Calculated formation energy and longitudinal speed of sound for crystals that contain vanadium

I ran PET-MAD-S 1.6 calculations in UPET 0.3.1 for 16 crystals that contain vanadium, and the table gives the resulting formation energy and longitudinal speed of sound. Unlike the other columns, the mean atomic mass came from the formula alone.

```
crystal	structure	formation energy (eV/atom)	longitudinal speed of sound (km/s)	mean atomic mass (u)
Hf2NbVN4	P-1	-1.574	6.3	70
Hf2VCN2	P3m1	-1.484	6.2	75
Hf2VCN2	Immm	-1.440	6.2	75
NbVB4	Immm	-0.755	9.0	31
Ta5VC6	C2/m	-0.706	5.8	86
VPt2	Immm	-0.589	4.6	147
V4MoSi3	I4/mcm	-0.560	7.6	48
Ti2TaVSi8	C222	-0.495	7.5	46
TiTaVSi6	P2	-0.475	7.4	50
VPdPt	Pmmm	-0.444	4.9	117
ZrVSi2	Pmmm	-0.310	6.3	50
VPd2	Immm	-0.266	5.3	88
TiV2H4	I4_1/a	-0.266	6.5	22
V2Al	I4/mmm	-0.202	6.8	43
TaV2	cubic Laves	-0.121	5.1	94
ScHfVW2Mo	Cm	-0.074	4.7	123
```

- The longitudinal speed of sound and the mean atomic mass tended to move in opposite directions: where the longitudinal speed of sound was higher, the mean atomic mass was mostly lower.
- One exception was V4MoSi3: its longitudinal speed of sound was higher than that of TiV2H4 (7.6 km/s against 6.5 km/s), yet its mean atomic mass was higher (48 u against 22 u).
- In terms of longitudinal speed of sound, NbVB4 was at the top with 9.0 km/s and VPt2 at the bottom with 4.6 km/s.
- For the 4 crystals that contain silicon, the longitudinal speed of sound averaged 7.2 km/s, compared with 6.0 km/s for the remaining ones.